Crystals of two elements and their minimum direct gaps

Calculations with LDA+U, run in Elk, provide the minimum direct gaps of the 7 crystals of two elements listed below. Before the calculations, the structures were relaxed with r2SCAN. The mean atomic mass is obtained from the formula, not from the computational results.

```
crystal	structure	minimum direct gap (eV)	mean atomic mass (u)
MgS	zinc blende	3.2	28.18
ZnF2	rutile	4.3	34.46
ZnF2	fluorite	4.6	34.46
ZnS	zinc blende	2.3	48.72
ZnS	P6_3mc	2.3	48.72
CdS	zinc blende	0.8	72.23
ZnTe	P6_3mc	1.2	96.49
```

The extremes of the minimum direct gap in this set are ZnF2 (fluorite), at 4.6 eV, and CdS, at 0.8 eV, the former being the largest and the latter the smallest. As a rule, those crystals whose mean atomic mass is higher have a minimum direct gap that is smaller. An exception is ZnF2 (fluorite) compared with MgS. Its mean atomic mass is higher: 34.46 u versus 28.18 u. Its minimum direct gap is larger: 4.6 eV versus 3.2 eV.